The following table gives calculated densities of states near the Fermi level for 11 crystals of space group P-6m2. The calculations used r2SCAN+SOC and were carried out in the unnamed code. Structural relaxation was done separately, with r2SCAN, ahead of the calculations reported here. Note for newcomers: the mean atomic mass column comes from the chemical formula, not from the calculations.

| crystal | DOS within 0.2 eV of the Fermi level (states/eV per atom) | mean atomic mass (u) |
|---|---|---|
| Pt9Mo | 1.236 | 185 |
| In2AuSn | 0.442 | 136 |
| Ag2AuSn | 0.282 | 133 |
| Cu3Au3Sn2 | 0.255 | 127 |
| TaRuWC | 0.551 | 119 |
| TiTaRu2 | 0.922 | 108 |
| TaNbRuC | 0.570 | 97 |
| WMoN2 | 0.421 | 77 |
| TaMoN2 | 0.361 | 76 |
| NbRuMoC | 0.582 | 75 |
| TaNbC2 | 0.420 | 74 |

No clear trend links density of states near the Fermi level to mean atomic mass in this set of crystals. The density of states near the Fermi level spans a range from 0.255 states/eV per atom for Cu3Au3Sn2 up to 1.236 states/eV per atom for Pt9Mo.